I ran PET-OMat-S calculations in UPET 0.3.1 for 12 crystals that contain nickel, and the table gives the resulting elastic constant C44 and bulk modulus. Unlike the other columns, the mean atomic mass is taken from the formula rather than from any calculation.

```json
[
  {"crystal": "Ni2AgTe4", "structure": "spinel", "mean atomic mass (u)": 105.09, "C44 (GPa)": 21.2, "bulk modulus (GPa)": 61},
  {"crystal": "NiCuTe2", "structure": "P-3m1", "mean atomic mass (u)": 94.36, "C44 (GPa)": 19.6, "bulk modulus (GPa)": 84},
  {"crystal": "HfNi4Sn", "structure": "F-43m", "mean atomic mass (u)": 88.66, "C44 (GPa)": 77.2, "bulk modulus (GPa)": 163},
  {"crystal": "NiAgAsBr", "structure": "R3m", "mean atomic mass (u)": 80.35, "C44 (GPa)": 11.0, "bulk modulus (GPa)": 55},
  {"crystal": "CoNi2Pd2", "structure": "I4mm", "mean atomic mass (u)": 77.83, "C44 (GPa)": 102.4, "bulk modulus (GPa)": 176},
  {"crystal": "Al3NiPtRh", "structure": "P4mm", "mean atomic mass (u)": 72.94, "C44 (GPa)": 97.3, "bulk modulus (GPa)": 175},
  {"crystal": "NbZnNi2", "structure": "P4/mmm", "mean atomic mass (u)": 68.92, "C44 (GPa)": 107.8, "bulk modulus (GPa)": 166},
  {"crystal": "MnFeCo2Ni4", "structure": "P-4m2", "mean atomic mass (u)": 57.93, "C44 (GPa)": 136.8, "bulk modulus (GPa)": 175},
  {"crystal": "AlNiCu2", "structure": "F-43m", "mean atomic mass (u)": 53.19, "C44 (GPa)": 106.9, "bulk modulus (GPa)": 150},
  {"crystal": "CoNiPdWSi8", "structure": "R3m", "mean atomic mass (u)": 52.71, "C44 (GPa)": 64.2, "bulk modulus (GPa)": 149},
  {"crystal": "Al4CoNiCu2", "structure": "P4/mmm", "mean atomic mass (u)": 44.08, "C44 (GPa)": 106.3, "bulk modulus (GPa)": 138},
  {"crystal": "Al2CoNi", "structure": "Heusler", "mean atomic mass (u)": 42.90, "C44 (GPa)": 124.6, "bulk modulus (GPa)": 161}
]
```

At the upper end of the elastic constant C44 values is MnFeCo2Ni4 with 136.8 GPa. At the lower end is NiAgAsBr with 11.0 GPa. There is a general tendency for the mean atomic mass to be lower in crystals whose elastic constant C44 is higher, with some departures. An exception is CoNi2Pd2: its elastic constant C44 (102.4 GPa) is higher than that of CoNiPdWSi8 (64.2 GPa), yet its mean atomic mass (77.83 u) is higher than that of CoNiPdWSi8 (52.71 u). Averaged over the 5 crystals that contain cobalt, the elastic constant C44 is 106.9 GPa. For the rest of the table the mean is 63.0 GPa.